**Mean nearest-neighbour distance, density of states at the Fermi level and density of states near the Fermi level of elemental crystals, calculated values**

Using VASP with revTPSS, the mean nearest-neighbour distance, density of states at the Fermi level and density of states near the Fermi level were calculated for 6 elemental crystals, and the results are collected below.

| crystal | mean nearest-neighbour distance (Å) | DOS at the Fermi level (states/eV per atom) | DOS within 0.2 eV of the Fermi level (states/eV per atom) |
|---|---|---|---|
| W | 2.72 | 0.4 | 0.430 |
| Mo | 2.72 | 0.6 | 0.602 |
| Fe | 2.42 | 0.9 | 0.909 |
| Ta | 2.85 | 1.3 | 1.292 |
| Nb | 2.86 | 1.5 | 1.478 |
| Ti | 2.78 | 2.1 | 2.159 |

In terms of density of states near the Fermi level, Ti (2.159 states/eV per atom) and W (0.430 states/eV per atom) mark the two ends of the range. Every crystal holds the same position whether the table is ordered by density of states at the Fermi level or by density of states near the Fermi level.